I run PBEsol calculations in the unnamed code for 9 crystals of space group Cm, and the table shows the resulting formation energy, density, mean nearest-neighbour distance and band gap.

| crystal | formation energy (eV/atom) | density (g/cm³) | mean nearest-neighbour distance (Å) | band gap (eV) |
|---|---|---|---|---|
| V2CrRh5 | -0.290 | 10.65 | 2.58 | 0.0 |
| Al2Ga6In4Sb9As3 | -0.134 | 5.37 | 2.60 | 0.0 |
| Si12Ge3Sn | 0.040 | 3.29 | 2.37 | 0.1 |
| ScGe2SbTe5 | -0.367 | 6.03 | 2.81 | 0.3 |
| AlGa4SbAs4 | -0.278 | 5.07 | 2.47 | 0.3 |
| HfSnS4 | -0.814 | 4.66 | 2.46 | 0.4 |
| MgZn4O5 | -1.699 | 5.15 | 1.97 | 1.0 |
| GaIn3Te2S4 | -0.488 | 4.47 | 2.45 | 1.6 |
| Ga4Te2SeS3 | -0.549 | 4.54 | 2.36 | 1.8 |

Crystals with a larger band gap mostly have a lower formation energy, though not without exception. Compare GaIn3Te2S4 with HfSnS4. The band gap is 1.6 eV for GaIn3Te2S4 and 0.4 eV for HfSnS4. The formation energy is -0.488 eV/atom and -0.814 eV/atom. So GaIn3Te2S4 has the larger band gap and yet the higher formation energy. The mean band gap is 1.3 eV among the crystals that contain sulfur (there are 3) and 0.3 eV among the others.